The table below lists the outward shift of the neighbours and maximum shift of a host atom of 13 point defects in crystals that contain arsenic, calculated with PBEsol in VASP 6.6.1.

```
crystal       crystal structure                                                                        defect  mean outward shift of neighbours (Å)  max. shift of a host atom (Å)
NiAs2O4                P4_2/mbc                           O vacancy (next to 2 As and 1 Ni), cell of 27 atoms                                -0.344                           0.63
Ga2AsP                    F-43m                              P-on-Ga antisite (next to 4 P), cell of 32 atoms                                 0.020                           0.04
Al2In4Sb3As3                 Cm                             Sb-on-In antisite (site 4 of 4), cell of 24 atoms                                 0.149                           0.95
GaIn4As5                    R3m                             As-on-In antisite (site 1 of 4), cell of 30 atoms                                -0.026                           0.04
In3AsP2                    P3m1                                            P-on-As antisite, cell of 24 atoms                                -0.057                           0.07
Cd2AsP3                      C2                                     P vacancy (next to 2 P), cell of 23 atoms                                -0.604                           0.66
CdGeAs2                   I-42d                                           Ge-on-Cd antisite, cell of 32 atoms                                -0.089                           0.09
Al3Ga2As2P3                 R3m                    Al-on-Ga antisite (next to 3 As and 1 P), cell of 30 atoms                                 0.004                           0.01
FeAs2                      Pnnm                                                  Fe vacancy, cell of 23 atoms                                -0.041                           0.10
ZnSnAsP                    P3m1                                           Sn-on-As antisite, cell of 36 atoms                                 0.071                           0.20
In5As3P2                    R3m                             In-on-As antisite (site 3 of 3), cell of 30 atoms                                 0.115                           0.24
AlAs                       Imm2  As-on-Al antisite, −1.6% biaxial strain in the (110) plane, cell of 32 atoms                                 0.128                           0.18
Al2GaAsP2                  P3m1                                           Ga-on-As antisite, cell of 24 atoms                                 0.029                           0.12
```

Knowing the outward shift of the neighbours of a crystal in this table says little about its maximum shift of a host atom.